### Distance to the site's neighbours, change in volume per atom and density of states near the Fermi level for boron-doped crystals that contain tin

I calculated the distance to the site's neighbours, change in volume per atom and density of states near the Fermi level for 9 boron-doped crystals that contain tin with PBE, using the unnamed code, and list the results below.

| crystal | crystal structure | defect | mean distance to neighbours (Å) | change in volume (%) | DOS within 0.4 eV of the Fermi level (states/eV per atom) |
|---|---|---|---|---|---|
| GeSn2C | Cm | B-doped, cell of 36 atoms | 1.56 | −3.97 | 0.163 |
| SnC | P3m1 | B-doped, cell of 24 atoms | 1.58 | 0.93 | 0.098 |
| Si3Ge2SnC2 | P3m1 | B-doped, cell of 32 atoms | 1.99 | 0.30 | 0.102 |
| Si3GeSn2C4 | P3m1 | B-doped, cell of 40 atoms | 2.11 | 0.65 | 0.066 |
| Zr2SnC | P6_3/mmc | B-doped, cell of 32 atoms | 2.35 | 0.88 | 0.358 |
| Ge15Sn | Cm | B-doped, cell of 32 atoms | 2.17 | −3.47 | 0.101 |
| Si2GeSnC2 | P3m1 | B-doped, cell of 36 atoms | 1.96 | 0.47 | 0.068 |
| Si3Ge3Sn2C2 | Cm | B-doped, cell of 30 atoms | 1.98 | 0.54 | 0.120 |
| Si9Sn5 | R3m | B-doped, cell of 42 atoms | 2.24 | −2.09 | 0.095 |

B-doped Zr2SnC has the highest density of states near the Fermi level in the table, at 0.358 states/eV per atom, and B-doped Si3GeSn2C4 the lowest, at 0.066 states/eV per atom. I see no clear relation between density of states near the Fermi level and change in volume per atom in this table. With density of states near the Fermi level values of 0.102 states/eV per atom and 0.101 states/eV per atom, B-doped Si3Ge2SnC2 and B-doped Ge15Sn are almost equal in this respect, yet their change in volume per atom differs clearly: 0.30 % against −3.47 %. The 5 crystals that contain silicon have a mean density of states near the Fermi level of 0.090 states/eV per atom, against 0.180 states/eV per atom for the others.